## Calculated density and lattice parameter a of crystals of space group P-3m1 that contain tellurium

For 11 crystals of space group P-3m1 that contain tellurium, the density and lattice parameter a were calculated with r2SCAN+rVV10 in VASP and are given in the table. The mean atomic mass follows from the chemical formula alone.

```
crystal    density (g/cm³)  mean atomic mass (u)  a (Å)
Ge2P2Te5              5.95                 93.91   4.04
Ge2Sb2Te5             6.30                114.09   4.25
Sn3Te2Se              6.35                115.05   4.40
ScAuTe2               8.05                124.28   4.23
Sc4GeTe7              5.35                 95.47   4.15
Ge2Bi2Te5             7.11                133.47   4.30
GeSb4Te4              6.37                118.90   4.28
Ga2TeSe               5.23                 86.50   3.92
Au2Ge2Te5             8.59                130.80   4.17
Ge2As2Te5             6.26                103.68   4.11
Sc4GeTe6S             5.20                 87.51   4.06
```

The values of lattice parameter a span from 4.40 Å for Sn3Te2Se down to 3.92 Å for Ga2TeSe. The lattice parameter a and the mean atomic mass tend to rise together across the table. Compared with Au2Ge2Te5, Sn3Te2Se goes against the tendency. Its lattice parameter a is larger (4.40 Å against 4.17 Å), but its mean atomic mass is lower (115.05 u against 130.80 u). Replacing one element by the next in its group increases the lattice parameter a each time: Ge2P2Te5 4.04 Å, Ge2As2Te5 4.11 Å, Ge2Sb2Te5 4.25 Å, Ge2Bi2Te5 4.30 Å.